The table lists the maximum zone-centre phonon frequency without LO shift and Poisson's ratio of 15 crystals of space group P3m1, calculated with PET-OMat-S in UPET. The values of mean atomic mass were taken from the formulas and were not part of the computed results.

| crystal | max. phonon at Γ, no LO shift (cm⁻¹) | mean atomic mass (u) | Poisson's ratio |
|---|---|---|---|
| Hg3TeSe2 | 157.5 | 147.89 | 0.34 |
| Cd3HgTe2Se2 | 174.5 | 118.87 | 0.34 |
| ZnCd7Se8 | 205.6 | 92.75 | 0.34 |
| Y2MgAu2Sn | 252.3 | 119.13 | 0.35 |
| CoCuPt | 252.8 | 105.85 | 0.31 |
| MnCoNi2 | 279.7 | 57.81 | 0.25 |
| FeCo2Ni | 280.5 | 58.10 | 0.30 |
| Zn3Hg5SeS7 | 304.4 | 93.91 | 0.34 |
| Al3CoNiAg | 320.6 | 51.07 | 0.34 |
| Al3NiIrRu | 338.1 | 72.15 | 0.30 |
| CoPdRuSi6 | 361.0 | 48.33 | 0.37 |
| TiVCrN3 | 586.2 | 32.14 | 0.27 |
| AlFeAsN | 648.8 | 42.94 | 0.38 |
| Nb2Cr2SiC3 | 655.8 | 44.24 | 0.27 |
| Ca2PH | 871.7 | 28.03 | 0.36 |

A tendency was seen for the mean atomic mass to be lower in crystals with a higher maximum zone-centre phonon frequency without LO shift. An exception was CoCuPt, whose maximum zone-centre phonon frequency without LO shift of 252.8 cm⁻¹ exceeded the 205.6 cm⁻¹ of ZnCd7Se8, while its mean atomic mass of 105.85 u was higher than the 92.75 u of ZnCd7Se8.